A table of Poisson's ratio, Young's modulus and Debye temperature for crystals that contain indium

The Poisson's ratio, Young's modulus and Debye temperature shown below were not measured but calculated, with MACE-MPA-0 in MACE, for 11 crystals that contain indium.

| crystal | structure | Poisson's ratio | Young's modulus (GPa) | elastic Debye temperature (K) |
|---|---|---|---|---|
| LiMg6InO8 | P4/mmm | 0.229 | 241.1 | 749.60 |
| Sc3AlIn3N7 | Cm | 0.253 | 268.3 | 609.17 |
| Sc2GaInO6 | R-3 | 0.321 | 182.1 | 532.81 |
| Mg2AlInP2O10 | P2_1 | 0.300 | 75.8 | 424.46 |
| Al3GaIn2P6 | P31m | 0.301 | 100.3 | 392.44 |
| Hf2InN | P6_3/mmc | 0.281 | 202.1 | 332.02 |
| Eu2Al3In | R-3m | 0.139 | 99.3 | 310.20 |
| In2PCl | Pmn2_1 | 0.298 | 49.2 | 224.12 |
| InAg6Sn | P4/mmm | 0.384 | 46.4 | 166.78 |
| NaMn2InTe4 | I-42m | 0.384 | 21.9 | 136.89 |
| InPb2N | P6_3/mmc | 0.362 | 28.7 | 123.35 |

Reading down the column, we find that the Young's modulus is highest for Sc3AlIn3N7, at 268.3 GPa, and lowest for NaMn2InTe4, at 21.9 GPa. As a rule of thumb for this table, a higher Young's modulus mostly comes with a higher Debye temperature, even if not every pair of crystals follows it. An exception can be found in Hf2InN and Mg2AlInP2O10. With 202.1 GPa, Hf2InN has a higher Young's modulus than Mg2AlInP2O10 with 75.8 GPa, yet its Debye temperature (332.02 K) is lower than the Debye temperature of Mg2AlInP2O10 (424.46 K).